Quantum ESPRESSO was used to compute the mean nearest-neighbour distance, ionisation energy and minimum direct gap of 12 films with (111) faces with PBEsol. The table collects the results.

```
crystal	crystal structure	film	mean nearest-neighbour distance (Å)	ionisation energy (eV)	minimum direct gap (eV)
Na2O(111)	–	13 Å, Na at the surface	2.394	3.1	1.68
PbF2(111)	fluorite	6.8 Å	2.412	6.5	4.57
KNa3O2(111)	–	13 Å, K at the surface	2.415	1.6	0.62
Cu2O(111)	Pn-3m	7.3 Å	1.830	4.9	0.63
Sr3Cl2F4(111)	–	10 Å, Cl at the surface	2.563	8.6	5.38
Mg2Sn(111)	antifluorite	3.9 Å	2.859	3.7	0.82
Mg3P2(111)	Pn-3m	6.9 Å	2.513	4.3	1.36
Rb2SnBr6(111)	Fm-3m	18.4 Å	2.849	6.3	1.27
BaCl2(111)	fluorite	4.2 Å	3.152	7.0	5.30
Li2S(111)	antifluorite	13.1 Å	2.428	4.6	3.60
SrCl2(111)	fluorite	4.0 Å	3.019	7.2	5.23
CdF2(111)	fluorite	9.3 Å	2.335	8.3	3.36
```

The minimum direct gap and the ionisation energy tend to rise together. Where the minimum direct gap is larger, the ionisation energy is usually higher too. Not every crystal fits. Na2O(111) has a larger minimum direct gap than Cu2O(111), 1.68 eV against 0.63 eV. Yet its ionisation energy is lower, 3.1 eV against 4.9 eV. The 3 crystals that contain oxygen have a mean ionisation energy of 3.2 eV. The others average 6.3 eV.